**Results for films that contain tellurium: maximum atomic spin moment, surface energy and band gap**

This table collects our PBEsol results for the maximum atomic spin moment, surface energy and band gap of 6 films that contain tellurium. We run all calculations in Quantum ESPRESSO.

\begin{tabular}{lrrrrr}
\hline
crystal & crystal structure & film & max. spin moment of an atom (μB) & surface energy (J/m²) & band gap (eV) \\
\hline
Fe2TeSe(100) & Pmmn & 7.8 Å & 1.42 & 0.637 & 0.0 \\
FeTe(11-20) & NiAs type & 4.0 Å & 2.85 & 0.653 & 0.0 \\
CrFeTe2(10-10) & P-3m1 & 13.9 Å & 3.00 & 0.800 & 0.0 \\
CrTe(11-20) & NiAs type & 6.1 Å & 3.45 & 0.713 & 0.0 \\
MnCrTe2(11-20) & P-3m1 & 6.1 Å & 3.62 & 0.728 & 0.0 \\
MnFeTe2(10-10) & P-3m1 & 3.5 Å & 3.69 & 0.740 & 0.0 \\
\hline
\end{tabular}

CrFeTe2(10-10) has the highest surface energy in the table, 0.800 J/m², and Fe2TeSe(100) has the lowest surface energy, 0.637 J/m². Crystals with a higher surface energy mostly have a larger maximum atomic spin moment as well. CrFeTe2(10-10) and MnCrTe2(11-20) go against this tendency: CrFeTe2(10-10) has the higher surface energy (0.800 J/m² against 0.728 J/m²), yet its maximum atomic spin moment is smaller, 3.00 μB against 3.62 μB. For the remaining crystals the mean surface energy is 0.677 J/m², while for the 3 that contain chromium it is 0.747 J/m².